We calculate the formation energy and maximum atomic spin moment of 8 crystals of four elements with PBE, using VASP, and collect the values in the table below. The formula fixes the mean atomic mass, so this column does not depend on the calculations.

```
crystal        structure  formation energy (eV/atom)  max. spin moment of an atom (μB)  mean atomic mass (u)
Hf2TiVO8           P-42m                       -3.08                              0.95                  48.6
Zr9Tl14CoNi6       Fm-3m                       -0.07                              1.62                 136.4
V6Al2Fe4B          Fd-3m                       -0.17                              0.00                  45.7
Ga3FeCu5Sn          Cmcm                        0.04                              2.80                  70.1
Hf2FeAgO6             R3                       -2.31                              4.00                  61.7
CoNi5CuPt     I2_12_12_1                       -0.01                              1.81                  76.4
Hf6Be9Ga6Ni8       Fm-3m                       -0.47                              0.00                  70.3
InTlCo2Cu2         P-6m2                        0.34                              1.29                  94.0
```

We find no clear connection between the maximum atomic spin moment and the formation energy of these crystals.